Computed densities of crystals of space group R3m

Using PBE in SIESTA, we calculated the densities of 15 crystals of space group R3m, which the table below summarizes. The mean atomic mass is not a calculated result but follows directly from the chemical formula.

```
crystal      mean atomic mass (u)  density (g/cm³)
Al2CS                        24.5              2.6
Al5As2P3                     37.8              2.8
MgZn4S5                      44.6              3.5
InGaZnO4                     44.8              6.1
Al3Ga2As3P2                  50.7              3.7
Li4MgRh2Pb                   58.1              6.0
In2PN                        68.7              5.3
MgSnAs2                      73.2              4.2
Mn4Te2SeS                    73.2              4.4
Cs2TiBr3Cl3                  73.3              3.7
In2AsP                       83.9              4.9
In5As4N                      88.8              5.4
Cd2TeS                       96.1              5.1
GaAuSe2                     106.2              6.5
YTaWMo3                     123.6             11.1
```

Of the crystals in the table, YTaWMo3 has the highest density (11.1 g/cm³) and Al2CS the lowest density (2.6 g/cm³). A higher density is, in most cases, accompanied by a higher mean atomic mass.

Compared with Cs2TiBr3Cl3, InGaZnO4 has a higher density (6.1 g/cm³ against 3.7 g/cm³) but a lower mean atomic mass (44.8 u against 73.3 u), contrary to the trend. Cs2TiBr3Cl3 is less dense than InGaZnO4 although its atoms are heavier, because they take up more room (32.48 Å³ per atom against 12.27 Å³). Crystals that contain aluminium, 3 in number, have a mean density of 3.0 g/cm³, whereas the others have one of 5.5 g/cm³.